**Table of mean nearest-neighbour distance and density for crystals of space group P4/mmm that contain tellurium**

Calculations with PET-OMat-S, carried out in UPET, gave the mean nearest-neighbour distance and density of 7 crystals of space group P4/mmm that contain tellurium shown in the table.

| crystal | mean nearest-neighbour distance (Å) | density (g/cm³) |
|---|---|---|
| Al2TeS | 2.7907 | 4.1 |
| CrCuTe2 | 2.8043 | 7.0 |
| NaBiTe2 | 3.1221 | 6.3 |
| Ga2TeS | 2.7600 | 5.5 |
| Mn2TeSe | 2.8093 | 5.9 |
| CdPb3Te4 | 3.1483 | 7.6 |
| Pb4Te2SeS | 3.1785 | 7.7 |

The mean nearest-neighbour distance was largest for Pb4Te2SeS (3.1785 Å) and smallest for Ga2TeS (2.7600 Å). A tendency was seen for the mean nearest-neighbour distance to be larger in crystals with a higher density. For CrCuTe2 and NaBiTe2, the relation was reversed: CrCuTe2 had the higher density (7.0 g/cm³, compared with 6.3 g/cm³), yet its mean nearest-neighbour distance (2.8043 Å) was smaller than that of NaBiTe2 (3.1221 Å).